The rows hold 8 crystals of four elements. Their band gaps are calculated values, obtained with WC in GPAW. All crystal structures had been relaxed with r2SCAN before these calculations. Unlike the other values, mean atomic mass is taken directly from the formula.

```
crystal,mean atomic mass (u),band gap (eV)
Zr2CrMo5N8 (P2/m),52,0.000
In3Ag2Au3Pd4 (P-3m1),131,0.000
Ba2NbFeO6 (P4/mmm),52,0.000
InCu3Ag2Sn2 (Pm),95,0.000
Al5InSb2As4 (Pm),66,0.530
Na2NbVO6 (Fm-3m),29,0.557
AlGaIn2O6 (Cm),42,1.417
Si2GeSnO8 (P3),31,3.474
```

Where the band gap is larger, the mean atomic mass is mostly lower. One exception is Al5InSb2As4. Its band gap is larger than that of Zr2CrMo5N8, 0.530 eV against 0.000 eV. Yet its mean atomic mass is higher, 66 u against 52 u.